# Project table of crystals of space group R-3 with volume per atom and density

We ran SevenNet-0 calculations in SevenNet on 10 crystals of space group R-3 and collected their volume per atom and density in the table below. Unlike the other columns, the mean atomic mass is simply worked out from the formula.

```
crystal    mean atomic mass (u)  volume per atom (Å³)  density (g/cm³)
CaMgC2O6                  18.44                11.049              2.8
TiGeO3                    33.70                14.978              3.7
CaSnB2O6                  27.64                11.396              4.0
CuAsC2O6                  25.85                10.439              4.1
TiAlO3                    24.57                 9.708              4.2
ScFeO3                    29.76                11.276              4.4
CuSbC2O6                  30.53                11.161              4.5
CuBiC2O6                  39.25                11.629              5.6
YCu3Te3                   94.62                23.995              6.5
Ba2BiSbO6                 70.14                16.252              7.2
```

There is a rough trend in the table: a larger volume per atom mostly comes with a higher mean atomic mass. For CaSnB2O6 and CuSbC2O6 the rule breaks down. The volume per atom is 11.396 Å³ for CaSnB2O6 and 11.161 Å³ for CuSbC2O6, while the mean atomic mass is 27.64 u for CaSnB2O6 and 30.53 u for CuSbC2O6, so the mean atomic mass of CaSnB2O6 is lower.